Calculated effective electron mass, effective hole mass and minimum direct gap of crystals that contain phosphorus

We calculated the effective electron mass, effective hole mass and minimum direct gap for 7 crystals that contain phosphorus with PBE+D3 in CP2K 2026.2. The results are given in the table. The structures used here had first been relaxed with a different method, PBEsol. Unlike the other columns, the mean atomic mass was not calculated but taken from the chemical formula.

\begin{tabular}{lrrrr}
\hline
crystal & mean atomic mass (u) & electron mass (mₑ) & hole mass (mₑ) & minimum direct gap (eV) \\
\hline
Al3GaIn3P7 (R3m) & 51 & 0.147 & 0.3 & 1.01 \\
Al5As4P (R3m) & 47 & 0.327 & 0.3 & 2.08 \\
InP (zinc blende) & 73 & 0.051 & 0.1 & 0.65 \\
AlIn5P6 (Cm) & 66 & 0.082 & 0.2 & 0.99 \\
Al5In2P7 (I-4m2) & 42 & 0.366 & 0.3 & 1.49 \\
GaIn5As2P4 (P1) & 76 & 0.040 & 0.1 & 0.44 \\
BP (wurtzite) & 21 & 0.348 & 0.4 & 2.78 \\
\hline
\end{tabular}

When the crystals were compared by mean atomic mass and by effective electron mass, a higher mean atomic mass was mostly matched by a smaller effective electron mass. For Al5In2P7 compared with BP, the tendency was reversed. The mean atomic mass was 42 u against 21 u, while the effective electron mass was 0.366 mₑ against 0.348 mₑ, so Al5In2P7 had the higher mean atomic mass and still the larger effective electron mass. At one end of the range stood Al5In2P7, with an effective electron mass of 0.366 mₑ, the largest effective electron mass in the table. At the other end stood GaIn5As2P4, with 0.040 mₑ.